## Formation energy, transverse speed of sound and bulk modulus of crystals that contain mercury: calculated values

For 14 crystals that contain mercury, the formation energy, transverse speed of sound and bulk modulus given here were obtained from calculations with SevenNet-0, performed in SevenNet.

```
crystal,structure,formation energy (eV/atom),transverse speed of sound (km/s),bulk modulus (GPa)
Zn3Cd6HgTe8Se2,C2,-0.4789,1.4,36.27
ZnHg2Te2S,Imm2,-0.2841,1.2,39.05
Cu2HgSiTe3S,Cm,-0.1927,1.4,40.94
Hg3Se2S,I-4m2,-0.1794,1.2,43.55
Au2HgSiTe4,I-42m,-0.1395,0.9,44.20
Cd3HgSe2S2,P3m1,-0.5077,1.6,46.41
CoHgPb4,I422,0.2051,0.7,48.99
CdHgS2,P3m1,-0.3803,1.4,49.52
HgSbSe2,R-3m,-0.1252,1.1,50.19
Mg3HgS4,P3m1,-1.0795,2.3,50.70
ZnCd4HgS6,Cm,-0.5717,1.8,54.34
Zn3HgSe2S2,P3m1,-0.5857,1.9,55.51
Zr3Nb3Hg2,R32,0.0332,1.7,107.10
FeHgPt2,P4/mmm,0.0229,0.9,131.41
```

The highest formation energy in the table belongs to CoHgPb4, with 0.2051 eV/atom. The lowest formation energy is that of Mg3HgS4, with -1.0795 eV/atom. The table shows a tendency for the formation energy to decrease as the transverse speed of sound increases, such that crystals with a higher transverse speed of sound mostly have a lower formation energy. Zr3Nb3Hg2 and ZnHg2Te2S do not follow the tendency. The transverse speed of sound is 1.7 km/s for Zr3Nb3Hg2 and 1.2 km/s for ZnHg2Te2S, so higher for Zr3Nb3Hg2, while the formation energy of Zr3Nb3Hg2 (0.0332 eV/atom) is higher than that of ZnHg2Te2S (-0.2841 eV/atom). Among the crystals in the table, 8 contain sulfur. Their mean formation energy is -0.4726 eV/atom, compared with -0.0804 eV/atom for the remainder.

It should be recognized that such calculations cannot determine whether every crystal listed can actually be prepared. Several are known only from theory.